## Table of volume per atom and density for crystals of three elements

This table contains calculated values of volume per atom and density for 11 crystals of three elements. The calculations used SevenNet-0 and were carried out in SevenNet 0.13.0.

| crystal | structure | volume per atom (Å³) | density (g/cm³) |
|---|---|---|---|
| SnSiO4 | Fmmm | 23.336 | 2.500 |
| BAsO4 | P3_121 | 10.863 | 3.815 |
| TiNb2Al9 | C2/m | 16.006 | 4.120 |
| LaAlO3 | R3 | 12.771 | 5.562 |
| SrRuO3 | cubic perovskite | 12.621 | 6.228 |
| ZnPdO2 | Pmna | 12.678 | 6.673 |
| VMnAs | P4/nmm | 13.410 | 7.463 |
| MgTa2O6 | Cmmm | 11.787 | 7.548 |
| PbZrO3 | Amm2 | 15.235 | 7.552 |
| NbMo2N3 | P-6 | 11.210 | 8.069 |
| ScHfCo4 | F-43m | 13.447 | 9.450 |

The highest density in the table belongs to ScHfCo4 (9.450 g/cm³), the lowest to SnSiO4 (2.500 g/cm³). Volume per atom and density do not follow each other in any evident way here. To obtain the density in g/cm³, the mean atomic mass in u is divided by the volume per atom in Å³, and the result is multiplied by 1.6605.